### Density of states near the Fermi level and volume per atom of crystals that contain tin

This table gives density of states near the Fermi level and volume per atom for 12 crystals that contain tin. The values are not measured. They were calculated with revTPSS, using VASP.

```
crystal,structure,DOS within 0.2 eV of the Fermi level (states/eV per atom),volume per atom (Å³)
GeSn,R-3m,0.18,29.22
Si3Sn5,P1,0.22,25.43
Cu5AuSn2,Amm2,0.26,14.58
SiSn,R-3m,0.26,26.81
Si3Sn4C,Pm,0.30,21.46
SnP,rock salt,0.32,21.21
CaCdSn2,P4/mmm,0.39,24.84
Ag2HgSn,F-43m,0.41,20.14
InSn,CsCl type,0.51,25.95
Si3Sn,R-3m,0.51,24.80
Mn2FeSnC,P4/mmm,0.81,11.33
K4SnP2,R-3m,0.81,37.25
```

K4SnP2 has the largest volume per atom, 37.25 Å³. Mn2FeSnC has the smallest, 11.33 Å³. There is no clear trend linking the density of states near the Fermi level to the volume per atom in this set of crystals.